**Computed defect formation energy and maximum shift of a host atom of selected point defects in crystals that contain carbon**

The table below lists the defect formation energy and maximum shift of a host atom of 8 point defects in crystals that contain carbon. All values were calculated with rev-vdW-DF2 in VASP 6.6.1.

| crystal | crystal structure | defect | defect formation energy (eV) | max. shift of a host atom (Å) |
|---|---|---|---|---|
| MnC2S2N2 | P-1 | N-on-C antisite, cell of 28 atoms | 0.00 | 0.54 |
| C | P6_3/mmc | C interstitial, cell of 49 atoms | 7.07 | 0.76 |
| GeSiC2 | R3m | Ge vacancy, cell of 27 atoms | 4.22 | 0.17 |
| WC | R3m | C vacancy (site 1 of 2), cell of 27 atoms | 0.02 | 0.08 |
| ZrC | R3m | Zr interstitial, cell of 29 atoms | 3.83 | 1.95 |
| H6C6Br3N | P2_1/m | H vacancy (site 3 of 5), cell of 31 atoms | 2.79 | 0.09 |
| SiC | P-6m2 | O interstitial, cell of 37 atoms | −3.04 | 1.30 |
| BiC2O3 | C2/m | C vacancy, cell of 35 atoms | 0.62 | 0.98 |

Sorting the table by defect formation energy does not bring the maximum shift of a host atom into any recognizable order.

We treat only neutral defects, and the defect energies assume that atoms are exchanged with the pure elements.